Results for films with (110) faces that contain chlorine: electron affinity, band gap and ionisation energy

For 10 films with (110) faces that contain chlorine, the electron affinity, band gap and ionisation energy were calculated with HSE06@PBE, using GPAW. The results are collected in the following table. All structures used here had first been relaxed with PBEsol.

| crystal | crystal structure | film | electron affinity (eV) | band gap (eV) | ionisation energy (eV) |
|---|---|---|---|---|---|
| Na3Li3I2Cl4(110) | P2/m | 10.4 Å | 2.24 | 4.210 | 6.5 |
| CsKCl2(110) | – | 9 Å, Cs at the surface | 0.74 | 5.067 | 5.8 |
| Cs2HfCl6(110) | Fm-3m | 10.9 Å | 2.45 | 5.676 | 8.1 |
| AgCl(110) | rock salt | 3.9 Å | 3.96 | 3.214 | 7.2 |
| CsCl(110) | CsCl type | 23.0 Å | 0.74 | 5.696 | 6.4 |
| RbKCl2(110) | – | 9 Å, Rb at the surface | 1.04 | 5.606 | 6.6 |
| RbCl(110) | CsCl type | 11.0 Å | 0.95 | 5.535 | 6.5 |
| LiAgCl2(110) | P4/mmm | 5.3 Å | 3.29 | 3.207 | 6.5 |
| CsRbCl2(110) | P4/mmm | 13.5 Å | 0.91 | 5.835 | 6.7 |
| NaAgCl2(110) | P4/mmm | 5.5 Å | 3.20 | 3.279 | 6.5 |

The values of the band gap spanned the range between LiAgCl2(110), with 3.207 eV, and CsRbCl2(110), with 5.835 eV. As a tendency, the band gap decreased across the table as the electron affinity increased. One exception was Cs2HfCl6(110): its electron affinity was larger than that of CsKCl2(110) (2.45 eV against 0.74 eV), yet its band gap, 5.676 eV, was larger than the 5.067 eV of CsKCl2(110). For the 3 crystals that contain silver, the mean band gap was 3.233 eV. For the rest of the table it was 5.375 eV.